## Computed mean nearest-neighbour distance and formation energy in crystals that contain iridium

I ran PBEsol calculations in VASP for 8 crystals that contain iridium. The table gives the resulting mean nearest-neighbour distance and formation energy for each of them.

| crystal | structure | mean nearest-neighbour distance (Å) | formation energy (eV/atom) |
|---|---|---|---|
| PtIrW6 | P4/mmm | 2.7848 | 0.0129 |
| Al2Cd4AuIr | R3m | 2.6985 | -0.0592 |
| Li2ZnIr | F-43m | 2.5639 | -0.1570 |
| FeNi2Ir3 | P3m1 | 2.4976 | 0.0536 |
| ZrTa2IrSi4 | Pm | 2.4951 | -0.5218 |
| CaMnIrP2 | I-4m2 | 2.4471 | -0.8876 |
| TiIrSi2 | Pmc2_1 | 2.3930 | -0.5963 |
| NiIrSi | P6_3/mmc | 2.3911 | -0.5171 |

No crystal in the table has a mean nearest-neighbour distance above that of PtIrW6 (2.7848 Å) or below that of NiIrSi (2.3911 Å). On the whole, formation energy rises with mean nearest-neighbour distance in this table, though not in every case. Not every pair fits. The formation energy of Al2Cd4AuIr is lower than that of FeNi2Ir3 (-0.0592 eV/atom against 0.0536 eV/atom), although the mean nearest-neighbour distance of Al2Cd4AuIr is larger (2.6985 Å against 2.4976 Å).